Listed here are 13 crystals of space group P3m1 with their minimum direct gaps. The values come from calculations with PBE, run in CP2K. The geometries used here come from an earlier relaxation with PBE+D3(BJ). Only the formula is needed for the mean atomic mass, which is therefore not a result of the calculations.

```
crystal    minimum direct gap (eV)  mean atomic mass (u)
ZrMoTeO8                       3.3                  40.3
WMo3Se4S4                      1.3                  76.3
HfSnSe2S2                      1.3                  86.5
WMo3SeS7                       1.2                  64.6
W3MoSe2S6                      1.1                  83.1
HfPbN2                         1.1                 103.4
W2Te3Se                        1.0                 138.2
ZrPbN2                         0.9                  81.6
Zr5SeS9                        0.9                  54.9
Mo2Te3Se                       0.9                 108.9
TiPI                           0.8                  68.6
MoSeS                          0.5                  69.0
TiPbN2                         0.4                  70.8
```

ZrMoTeO8 shows the largest minimum direct gap in the table (3.3 eV), while TiPbN2 shows the smallest (0.4 eV). No clear relation between minimum direct gap and mean atomic mass appears in this table. Replacing one element by the next in its group raises the minimum direct gap at each step: TiPbN2 0.4 eV, ZrPbN2 0.9 eV, HfPbN2 1.1 eV.